Calculated Poisson's ratio, density and longitudinal speed of sound across crystals that contain hydrogen

Using PET-OMat-S in UPET, we calculated the Poisson's ratio, density and longitudinal speed of sound of 7 crystals that contain hydrogen, and the results are listed below.

| crystal | Poisson's ratio | density (g/cm³) | longitudinal speed of sound (km/s) |
|---|---|---|---|
| Co3NiH4 (Pm-3m) | 0.33 | 7.81 | 6.294 |
| CoNi3H4 (Pm-3m) | 0.37 | 7.77 | 6.098 |
| ZrHfV4H8 (I-4) | 0.33 | 6.89 | 5.925 |
| ZrCoH2 (Cmmm) | 0.31 | 7.17 | 5.829 |
| ZrMoH (Amm2) | 0.33 | 7.74 | 5.412 |
| LaNdH6 (R-3m) | 0.33 | 5.78 | 4.553 |
| CoHSe2 (Cmcm) | 0.36 | 5.39 | 4.463 |

The table spans density values from 5.39 g/cm³ for CoHSe2 up to 7.81 g/cm³ for Co3NiH4. On the whole, longitudinal speed of sound and density go together here: where the longitudinal speed of sound is higher, the density is usually higher too. Counterexample: ZrHfV4H8, longitudinal speed of sound 5.925 km/s, density 6.89 g/cm³, against ZrMoH, longitudinal speed of sound 5.412 km/s, density 7.74 g/cm³. The longitudinal speed of sound is higher for ZrHfV4H8, the density lower.